### Point defects in crystals that contain tantalum and their calculated outward shift of the neighbours, maximum shift of a host atom, density of states near the Fermi level and defect formation energy

Using VASP with r2SCAN, we computed the outward shift of the neighbours, maximum shift of a host atom, density of states near the Fermi level and defect formation energy of 13 point defects in crystals that contain tantalum, and the table reports the results.

| crystal | crystal structure | defect | mean outward shift of neighbours (Å) | max. shift of a host atom (Å) | DOS within 0.4 eV of the Fermi level (states/eV per atom) | defect formation energy (eV) |
|---|---|---|---|---|---|---|
| Hf3TaSi8 | C222 | Ta-on-Hf antisite (next to 4 Hf and 10 Si), cell of 24 atoms | -0.02 | 0.035 | 0.2 | 0.26 |
| HfTa2NbC4 | Cmmm | Ta-on-Nb antisite, cell of 32 atoms | -0.01 | 0.018 | 0.3 | -0.11 |
| Ta2NbVC4 | Pmm2 | Nb-on-C antisite (site 4 of 4), cell of 32 atoms | 0.22 | 0.682 | 0.4 | 4.99 |
| Cs2TaBr6 | Fm-3m | Ta vacancy, cell of 35 atoms | 0.46 | 0.458 | 0.6 | 3.58 |
| TaMoC2 | P-6m2 | Mo vacancy, cell of 35 atoms | 0.18 | 0.200 | 0.4 | 5.65 |
| TaWO4 | P-42_1m | W vacancy, cell of 23 atoms | 0.18 | 0.282 | 0.3 | 0.03 |
| TaN | WC type | Ta vacancy, cell of 35 atoms | 0.10 | 0.156 | 0.2 | 3.74 |
| ZrTaC2 | R-3m | Ta vacancy, cell of 27 atoms | 0.12 | 0.130 | 0.2 | 6.35 |
| TaWMoP3 | P3m1 | P vacancy (next to 3 Mo and 3 Ta), cell of 23 atoms | 0.01 | 0.110 | 0.5 | 3.64 |
| TiTaCN | P4/mmm | Ti vacancy, cell of 31 atoms | 0.04 | 0.082 | 0.3 | 4.20 |
| TaC | rock salt | C vacancy, cell of 31 atoms | 0.02 | 0.020 | 0.3 | -0.62 |
| TiTaNb2C4 | P2/m | Ta vacancy, cell of 31 atoms | 0.06 | 0.095 | 0.3 | 5.32 |
| TaMo | R-3m | Mo-on-Ta antisite (next to 2 Mo and 6 Ta), cell of 32 atoms | -0.03 | 0.033 | 0.7 | -0.22 |

A larger maximum shift of a host atom is mostly accompanied by a larger outward shift of the neighbours in this set, though not in every case. Compared with the C vacancy in TaC, the Ta-on-Hf antisite in Hf3TaSi8 has a larger maximum shift of a host atom (0.035 Å versus 0.020 Å) but an outward shift of the neighbours that is smaller (-0.02 Å versus 0.02 Å), contrary to the general tendency.